The table lists the density of states near the Fermi level, distance to the site's neighbours and change in volume per atom of 9 point defects in crystals that contain fluorine, calculated with PBEsol in Quantum ESPRESSO 7.5.

\begin{tabular}{lrrrrr}
\hline
crystal & crystal structure & defect & DOS within 0.4 eV of the Fermi level (states/eV per atom) & mean distance to neighbours (Å) & change in volume (\%) \\
\hline
Ti2Pb2P3F3 & Pmmm & C-doped, cell of 30 atoms & 0.41 & 1.9738 & -1.98 \\
Ag2F & CdI2 type & 11.1\% C & 0.24 & 2.2703 & -0.17 \\
NbSF2 & P4/mmm & 25\% Ta & 0.46 & 1.9952 & -0.09 \\
CsAgF3 & I4/mcm & 16.7\% O & 0.61 & 1.9920 & -0.03 \\
KNb4O5F & P4/mmm & B-doped, cell of 33 atoms & 0.34 & 2.1193 & 0.99 \\
RbAgF3 & I4/mcm & Ba-doped, cell of 30 atoms & 0.30 & 2.9644 & 1.41 \\
CuSnPF & P4/mmm & 25\% Ag & 0.16 & 2.3666 & 1.63 \\
RbWN2F & P4/mmm & 25\% C & 0.31 & 2.0786 & 2.50 \\
KCuF3 & cubic perovskite & 14.3\% Au & 0.31 & 2.1853 & 4.37 \\
\hline
\end{tabular}

In most of the table, where the distance to the site's neighbours is larger, the density of states near the Fermi level is lower. NbSF2 with 25% Ta and C-doped Ti2Pb2P3F3 run against this tendency. Although the distance to the site's neighbours of NbSF2 with 25% Ta is larger, 1.9952 Å as against 1.9738 Å, its density of states near the Fermi level (0.46 states/eV per atom) is higher than that of C-doped Ti2Pb2P3F3 (0.41 states/eV per atom). Compare C-doped Ti2Pb2P3F3 and CsAgF3 with 16.7% O. Their distances to the site's neighbours, 1.9738 Å and 1.9920 Å, are close, while their densities of states near the Fermi level, 0.41 states/eV per atom and 0.61 states/eV per atom, differ markedly. The density of states near the Fermi level is highest for CsAgF3 with 16.7% O (0.61 states/eV per atom) and lowest for CuSnPF with 25% Ag (0.16 states/eV per atom).